The minimum optical phonon frequency, maximum zone-centre phonon frequency without LO shift and formation energy listed here for 11 crystals that contain iridium are calculated values. We obtained them with MACE-MPA-0 in MACE. The mean atomic mass in the table is not a result of the calculations. It follows directly from the formula.

```json
[
  {"crystal": "Co5Ir3Si8", "structure": "Cm", "min. optical phonon at Γ (cm⁻¹)": 55, "max. phonon at Γ, no LO shift (cm⁻¹)": 412, "formation energy (eV/atom)": -0.5811, "mean atomic mass (u)": 68.50},
  {"crystal": "Ni6PdIrSi8", "structure": "Pm", "min. optical phonon at Γ (cm⁻¹)": 80, "max. phonon at Γ, no LO shift (cm⁻¹)": 395, "formation energy (eV/atom)": -0.5253, "mean atomic mass (u)": 54.72},
  {"crystal": "Ti2CuIr", "structure": "P4/mmm", "min. optical phonon at Γ (cm⁻¹)": 92, "max. phonon at Γ, no LO shift (cm⁻¹)": 266, "formation energy (eV/atom)": -0.4617, "mean atomic mass (u)": 87.88},
  {"crystal": "Ta3Ir", "structure": "Pm-3n", "min. optical phonon at Γ (cm⁻¹)": 78, "max. phonon at Γ, no LO shift (cm⁻¹)": 205, "formation energy (eV/atom)": -0.4553, "mean atomic mass (u)": 183.77},
  {"crystal": "CeIr5", "structure": "P6/mmm", "min. optical phonon at Γ (cm⁻¹)": 16, "max. phonon at Γ, no LO shift (cm⁻¹)": 189, "formation energy (eV/atom)": -0.3505, "mean atomic mass (u)": 183.54},
  {"crystal": "Ir2Si2Ge", "structure": "I4/mmm", "min. optical phonon at Γ (cm⁻¹)": -121, "max. phonon at Γ, no LO shift (cm⁻¹)": 469, "formation energy (eV/atom)": -0.3459, "mean atomic mass (u)": 102.65},
  {"crystal": "Ni3IrGe4", "structure": "P2_1/m", "min. optical phonon at Γ (cm⁻¹)": 67, "max. phonon at Γ, no LO shift (cm⁻¹)": 261, "formation energy (eV/atom)": -0.3100, "mean atomic mass (u)": 82.35},
  {"crystal": "Mn6NiIr", "structure": "P-6m2", "min. optical phonon at Γ (cm⁻¹)": 95, "max. phonon at Γ, no LO shift (cm⁻¹)": 229, "formation energy (eV/atom)": -0.1119, "mean atomic mass (u)": 72.57},
  {"crystal": "AgIrGe2", "structure": "Pmn2_1", "min. optical phonon at Γ (cm⁻¹)": 61, "max. phonon at Γ, no LO shift (cm⁻¹)": 216, "formation energy (eV/atom)": -0.0147, "mean atomic mass (u)": 111.34},
  {"crystal": "FePtIr6", "structure": "P4/mmm", "min. optical phonon at Γ (cm⁻¹)": 95, "max. phonon at Γ, no LO shift (cm⁻¹)": 196, "formation energy (eV/atom)": 0.0197, "mean atomic mass (u)": 175.53},
  {"crystal": "FePd2Ir", "structure": "Heusler", "min. optical phonon at Γ (cm⁻¹)": 95, "max. phonon at Γ, no LO shift (cm⁻¹)": 156, "formation energy (eV/atom)": 0.2427, "mean atomic mass (u)": 115.23}
]
```

The highest maximum zone-centre phonon frequency without LO shift here is that of Ir2Si2Ge, 469 cm⁻¹, and the lowest is that of FePd2Ir, 156 cm⁻¹. Across the table, a higher mean atomic mass tends to go with a lower maximum zone-centre phonon frequency without LO shift. Compare Ta3Ir with FePd2Ir. Although Ta3Ir has the higher mean atomic mass (183.77 u, against 115.23 u), its maximum zone-centre phonon frequency without LO shift of 205 cm⁻¹ is higher than the 156 cm⁻¹ of FePd2Ir. Ir2Si2Ge and Mn6NiIr also go against the tendency. The mean atomic mass of Ir2Si2Ge is 102.65 u and that of Mn6NiIr is 72.57 u, while their maximum zone-centre phonon frequencies without LO shift are 469 cm⁻¹ and 229 cm⁻¹, so the maximum zone-centre phonon frequency without LO shift of Ir2Si2Ge is higher. Of the crystals in the table, 3 contain silicon. Their maximum zone-centre phonon frequency without LO shift averages 425 cm⁻¹, while the other crystals average 215 cm⁻¹.

Negative entries in the phonon frequency table are how we record imaginary frequencies. An imaginary frequency means the structure is not stable in this form.